I calculated the minimum direct gap and ionisation energy of 8 films with (10-10) faces with RPBE, using SIESTA, and the values are collected in the table below. The crystal structures I started from were relaxed with PBEsol.

| crystal | crystal structure | film | minimum direct gap (eV) | ionisation energy (eV) |
|---|---|---|---|---|
| BN(10-10) | wurtzite | 6.6 Å | 4.58 | 5.7 |
| Ge(10-10) | R-3 | 6.4 Å, H-capped | 1.12 | 4.7 |
| Ga3As2P(10-10) | P6_3mc | 3.4 Å | 2.01 | 5.1 |
| Sr4Se3S(10-10) | R-3m | 6.3 Å | 1.54 | 3.8 |
| MgS(10-10) | P6_3mc | 10.4 Å | 2.81 | 5.8 |
| AlGa3In2As6(10-10) | P31m | 12.3 Å | 1.27 | 4.8 |
| K2GeF6(10-10) | P-3m1 | 9.7 Å | 6.27 | 7.0 |
| SiC(10-10) | P6_3mc | 5.3 Å, H-capped | 3.29 | 5.1 |

There is a loose tendency for crystals with a higher ionisation energy to have a larger minimum direct gap too. An exception I noticed is Ge(10-10): its ionisation energy of 4.7 eV is above the 3.8 eV of Sr4Se3S(10-10), but its minimum direct gap, 1.12 eV, is smaller than the 1.54 eV I get for Sr4Se3S(10-10).